## Calculated maximum atomic spin moment and maximum gap near the Fermi level for point defects in crystals that contain silicon

The values of maximum atomic spin moment and maximum gap near the Fermi level below were calculated, not measured. They cover 12 point defects in crystals that contain silicon and were obtained with RPBE in GPAW. All structures come from an earlier relaxation with PBE.

```
crystal    crystal structure                                                               defect  max. spin moment of an atom (μB)  max. gap near the Fermi level (eV)
Si2PbN4                I-42d                                           Al-doped, cell of 28 atoms                              0.03                                 1.0
Si5GeN8                  I-4                                           Al-doped, cell of 28 atoms                              0.03                                 3.2
Si3Ge3N8                 P-6                           N vacancy (next to 3 Si), cell of 27 atoms                              0.10                                 2.0
ZrHfSi2O8              I-4m2                                                                25% B                              0.14                                 4.2
SiC                    I-4m2  Si vacancy, +1% biaxial strain in the (001) plane, cell of 31 atoms                              0.14                                 0.3
Sc2Si2O7                C2/m                                           Sb-doped, cell of 33 atoms                              0.18                                 2.0
HfSi2N4                   Cc                                            C-doped, cell of 28 atoms                              0.19                                 1.0
Si3GeO8                   C2                                    Li interstitial, cell of 25 atoms                              0.22                                 3.1
Si2CO6                    C2                                     H interstitial, cell of 37 atoms                              0.28                                 2.9
SiGeO4                C222_1                                            N-doped, cell of 24 atoms                              0.30                                 2.7
TiSi2O6                   C2                                                              16.7% P                              0.30                                 0.9
SnSiO4               P-42_1m                                         Sn vacancy, cell of 23 atoms                              0.33                                 1.7
```

In these data, the maximum atomic spin moment does not follow the maximum gap near the Fermi level in any clear way. Of all entries, ZrHfSi2O8 with 25% B has the largest maximum gap near the Fermi level (4.2 eV). The Si vacancy in SiC has the smallest (0.3 eV).